The table below lists the electronic permittivity, maximum zone-centre phonon frequency without LO shift and density of 7 crystals of space group I-4m2, and every value in it was calculated with PBE in Quantum ESPRESSO 7.5.

```
crystal    electronic relative permittivity  max. phonon at Γ, no LO shift (cm⁻¹)  density (g/cm³)
KGaF4                                  1.94                                 593.6             2.96
B3PN2                                  7.39                                1021.4             3.27
ZrTiO4                                 5.56                                 637.6             4.28
HfTiO4                                 5.32                                 659.4             6.18
TaAlO4                                 4.38                                 711.4             6.44
Y2GaInN4                               9.37                                 577.3             6.51
Hf2SiSnO8                              4.24                                 910.3             7.13
```

Of all the crystals listed, Hf2SiSnO8 has the highest density (7.13 g/cm³) and KGaF4 the lowest (2.96 g/cm³). If we compare the density with the electronic permittivity, no clear pattern appears in these data.